Calculated formation energy and density for crystals of space group I-4m2

The table lists the formation energy and density of 9 crystals of space group I-4m2, calculated with PET-OMAD-S in UPET. Unlike the other columns, the mean atomic mass is fixed by the formula alone.

```
crystal   formation energy (eV/atom)  mean atomic mass (u)  density (g/cm³)
In2H2C                          0.72                    49            4.472
Ge2Sn3C                         0.44                    86            5.982
Si12Sn3C                        0.23                    44            3.520
GaSi                            0.19                    49            4.901
TaSi                            0.09                   105           10.551
VMoC                           −0.26                    53            7.589
InGeSbS4                       −0.30                    62            4.809
Ga2InN3                        −0.37                    49            6.475
Al2InP2N                       −0.47                    41            3.821
```

Knowing the formation energy of a crystal in this table tells little about its mean atomic mass. The mean formation energy is 0.28 eV/atom among the 4 crystals that contain carbon and −0.17 eV/atom among the rest. The formation energy is highest for In2H2C, at 0.72 eV/atom, and lowest for Al2InP2N, at −0.47 eV/atom.